# Point defects in crystals that contain oxygen: maximum atomic spin moment, distance to the site's neighbours, change in volume per atom and maximum gap near the Fermi level

Calculated values of maximum atomic spin moment, distance to the site's neighbours, change in volume per atom and maximum gap near the Fermi level for 15 point defects in crystals that contain oxygen follow. Method: PBE. Program: Quantum ESPRESSO.

| crystal | crystal structure | defect | max. spin moment of an atom (μB) | mean distance to neighbours (Å) | change in volume (%) | max. gap near the Fermi level (eV) |
|---|---|---|---|---|---|---|
| LuYSi2O7 | C2 | 7.14% N | 0.5 | 1.7145 | 0.782 | 3.401 |
| YAlO3 | P3m1 | 4.76% N | 0.5 | 1.8396 | 0.593 | 1.844 |
| SiGe2PbO8 | C2 | 12.5% N | 0.7 | 1.8991 | 1.570 | 1.764 |
| Mg2Zn3O5 | R3m | N-doped, cell of 30 atoms | 0.4 | 1.9799 | 0.091 | 0.949 |
| VAl3O6 | R3 | Ti-doped, cell of 40 atoms | 1.7 | 2.0036 | 0.372 | 3.020 |
| Sr3Ti2O7 | I4/mmm | 14.3% N | 0.6 | 2.0197 | 1.403 | 0.875 |
| Al3InO6 | R3 | 8.33% N | 0.6 | 2.0355 | 1.232 | 1.954 |
| MgGeO3 | C2/c | 12.5% Li | 0.2 | 2.1444 | -0.062 | 2.523 |
| HfTiO4 | Pmma | 6.25% N | 0.6 | 2.1454 | 0.978 | 0.554 |
| Li2HfWO6 | R3 | Pd-doped, cell of 40 atoms | 0.7 | 2.2353 | 2.323 | 0.649 |
| CaRh2O4 | spinel | 12.5% F | 0.5 | 2.3253 | 2.645 | 0.289 |
| ScInO3 | R32 | Hg-doped, cell of 40 atoms | 0.1 | 2.3538 | 0.982 | 2.204 |
| ZrO2 | Ccce | 25% N, −3.6% biaxial strain in the (110) plane | 0.5 | 2.4367 | 2.562 | 2.046 |
| BaSrTi2O6 | I4mm | 4.17% As | 0.3 | 2.4752 | 12.998 | 0.597 |
| GeO2 | rutile | As-doped, cell of 24 atoms | 0.3 | 2.4907 | 32.352 | 0.629 |

The change in volume per atom mostly follows the distance to the site's neighbours, being larger in crystals whose distance to the site's neighbours is larger. MgGeO3 with 12.5% Li and SiGe2PbO8 with 12.5% N run against the tendency. MgGeO3 with 12.5% Li has the larger distance to the site's neighbours, 2.1444 Å against 1.8991 Å, yet the smaller change in volume per atom, -0.062 % against 1.570 %. Averaged over the 3 crystals that contain aluminium, the distance to the site's neighbours is 1.9596 Å. Over the others it is 2.1850 Å. The distance to the site's neighbours ranges from 1.7145 Å for LuYSi2O7 with 7.14% N to 2.4907 Å for As-doped GeO2.